For 9 crystals that contain germanium we computed the densities of states near the Fermi level with LDA in GPAW, and the results are collected in the table. The crystal structures were relaxed beforehand with PBE, a different method from the one used for these values. We list the mean atomic mass as well, but it is fixed by the formula and not computed in these runs.

<table>
<tr><th>crystal</th><th>structure</th><th>mean atomic mass (u)</th><th>DOS within 0.2 eV of the Fermi level (states/eV per atom)</th></tr>
<tr><td>Ta3NbGe4</td><td>Pmmm</td><td>115.78</td><td>0.673</td></tr>
<tr><td>Si2GeC</td><td>R3m</td><td>35.20</td><td>0.208</td></tr>
<tr><td>Si3GeSn2C4</td><td>P3m1</td><td>44.23</td><td>0.108</td></tr>
<tr><td>Ni4SiGe3</td><td>I4mm</td><td>60.09</td><td>0.320</td></tr>
<tr><td>GePb3</td><td>P-4m2</td><td>173.56</td><td>0.325</td></tr>
<tr><td>Ta2NbSi3Ge3</td><td>C2</td><td>84.11</td><td>0.375</td></tr>
<tr><td>Pd2SiGe</td><td>Pmn2_1</td><td>78.39</td><td>0.270</td></tr>
<tr><td>Na2Al2SiGe</td><td>P4mm</td><td>33.44</td><td>0.165</td></tr>
<tr><td>WGe2</td><td>I4/mmm</td><td>109.70</td><td>0.315</td></tr>
</table>

Sorted from the highest density of states near the Fermi level to the lowest density of states near the Fermi level, the list starts with Ta3NbGe4 at 0.673 states/eV per atom and ends with Si3GeSn2C4 at 0.108 states/eV per atom. Most crystals with a higher mean atomic mass also show a higher density of states near the Fermi level, but this holds as a tendency rather than a rule.

The tendency does not hold for Si3GeSn2C4 and Si2GeC. The mean atomic mass of Si3GeSn2C4 is higher, 44.23 u compared with 35.20 u, but its density of states near the Fermi level, 0.108 states/eV per atom, is lower than that of Si2GeC, 0.208 states/eV per atom. The 6 crystals that contain silicon have a mean density of states near the Fermi level of 0.241 states/eV per atom, the others one of 0.438 states/eV per atom.